We calculate the formation energy, band gap and volume per atom of 6 crystals of space group P6_3/mmc that contain oxygen with PBE in the unnamed plane-wave code, and the table below gives the results. We add the mean atomic mass from the formula. It is not a result of the calculations.

| crystal | formation energy (eV/atom) | mean atomic mass (u) | band gap (eV) | volume per atom (Å³) |
|---|---|---|---|---|
| LiAlO2 | -2.502 | 16.48 | 3.926 | 10.0 |
| SiO2 | -2.771 | 20.03 | 5.371 | 17.3 |
| Na2O | -1.046 | 20.66 | 1.550 | 13.7 |
| LiGaO2 | -1.778 | 27.17 | 2.683 | 11.1 |
| LiInO2 | -1.618 | 38.44 | 1.859 | 13.9 |
| NaBiO2 | -1.097 | 65.99 | 0.376 | 19.5 |

- As a tendency, the table pairs a higher formation energy with a smaller band gap.
- Na2O and NaBiO2 go against this tendency: Na2O has the higher formation energy (-1.046 eV/atom against -1.097 eV/atom), yet its band gap is larger, 1.550 eV against 0.376 eV.
- Of all entries, SiO2 shows the largest band gap (5.371 eV) and NaBiO2 the smallest band gap (0.376 eV).
- With one element moving down its group, the band gap falls each time, as the series LiAlO2 3.926 eV, LiGaO2 2.683 eV, LiInO2 1.859 eV shows.

Band gaps from PBE are usually smaller than measured ones.